# Comparison of point defects in crystals that contain scandium by calculated maximum shift of a host atom, defect formation energy and outward shift of the neighbours

Calculations with PET-OMat-S in UPET 0.3.1 were carried out for 8 point defects in crystals that contain scandium. The resulting maximum shift of a host atom, defect formation energy and outward shift of the neighbours are summarized in the table.

```json
[
  {"crystal": "YScInN3", "crystal structure": "Imm2", "defect": "Sc-on-In antisite, cell of 30 atoms", "max. shift of a host atom (Å)": 0.1, "defect formation energy (eV)": -4.4, "mean outward shift of neighbours (Å)": -0.07},
  {"crystal": "YSc3InN5", "crystal structure": "Cm", "defect": "N vacancy (next to 4 Sc and 2 Y), cell of 29 atoms", "max. shift of a host atom (Å)": 0.1, "defect formation energy (eV)": 3.8, "mean outward shift of neighbours (Å)": 0.07},
  {"crystal": "Sc3InN4", "crystal structure": "Pm-3m", "defect": "In-on-Sc antisite, cell of 32 atoms", "max. shift of a host atom (Å)": 0.1, "defect formation energy (eV)": 4.5, "mean outward shift of neighbours (Å)": 0.05},
  {"crystal": "ScSbTe2Se", "crystal structure": "R3m", "defect": "Sb-on-Te antisite (next to 3 Sb), −1% biaxial strain in the (0001) plane, cell of 35 atoms", "max. shift of a host atom (Å)": 0.1, "defect formation energy (eV)": 0.1, "mean outward shift of neighbours (Å)": -0.15},
  {"crystal": "Sc3In2N5", "crystal structure": "C2/m", "defect": "N vacancy (site 1 of 3), cell of 29 atoms", "max. shift of a host atom (Å)": 0.2, "defect formation energy (eV)": 2.5, "mean outward shift of neighbours (Å)": 0.02},
  {"crystal": "Sc2AlN3", "crystal structure": "I4/mmm", "defect": "N vacancy (next to 4 Al and 2 Sc), cell of 29 atoms", "max. shift of a host atom (Å)": 0.3, "defect formation energy (eV)": 3.0, "mean outward shift of neighbours (Å)": 0.10},
  {"crystal": "Sc3Ga2N5", "crystal structure": "C2/m", "defect": "N vacancy (site 3 of 3), cell of 29 atoms", "max. shift of a host atom (Å)": 0.1, "defect formation energy (eV)": 2.9, "mean outward shift of neighbours (Å)": 0.00},
  {"crystal": "Sc4InN5", "crystal structure": "R-3m", "defect": "In-on-Sc antisite (site 2 of 2), cell of 30 atoms", "max. shift of a host atom (Å)": 0.1, "defect formation energy (eV)": 4.6, "mean outward shift of neighbours (Å)": 0.07}
]
```

The outward shift of the neighbours is largest for the N vacancy in Sc2AlN3 (0.10 Å) and smallest for the Sb-on-Te antisite in ScSbTe2Se (-0.15 Å). Crystals with a higher defect formation energy tend to have a larger outward shift of the neighbours as well. An exception to this tendency is provided by the In-on-Sc antisite in Sc3InN4 and the N vacancy in Sc2AlN3: the In-on-Sc antisite in Sc3InN4 has the higher defect formation energy of the two (4.5 eV against 3.0 eV), yet its outward shift of the neighbours (0.05 Å) is smaller than that of the N vacancy in Sc2AlN3 (0.10 Å). Neutral defects are assumed throughout, and atoms added or removed are taken from or given to the pure elements.